# Crystals of space group I4/mmm and their calculated basal-plane phonon-limited resistivity at 300 K and mean nearest-neighbour distance

The following table gives basal-plane phonon-limited resistivity at 300 K and mean nearest-neighbour distance for 7 crystals of space group I4/mmm. The values were obtained from r2SCAN calculations performed with the unnamed code.

| crystal | basal-plane phonon-limited resistivity at 300 K (μΩ cm) | mean nearest-neighbour distance (Å) |
|---|---|---|
| TaNi2Si2 | 29 | 2.338 |
| Al4CuMo | 11 | 2.581 |
| ZrNi2Si2 | 16 | 2.381 |
| InAu2 | 9 | 2.821 |
| HfNi2Si2 | 16 | 2.371 |
| In | 11 | 3.214 |
| Al4CuW | 10 | 2.586 |

Basal-plane phonon-limited resistivity at 300 K and mean nearest-neighbour distance broadly run against each other in this set, with a higher basal-plane phonon-limited resistivity at 300 K usually matched by a smaller mean nearest-neighbour distance. The tendency does not hold for In compared with Al4CuW. Although the basal-plane phonon-limited resistivity at 300 K of In is higher, 11 μΩ cm as opposed to 10 μΩ cm, its mean nearest-neighbour distance of 3.214 Å is larger than the 2.586 Å of Al4CuW.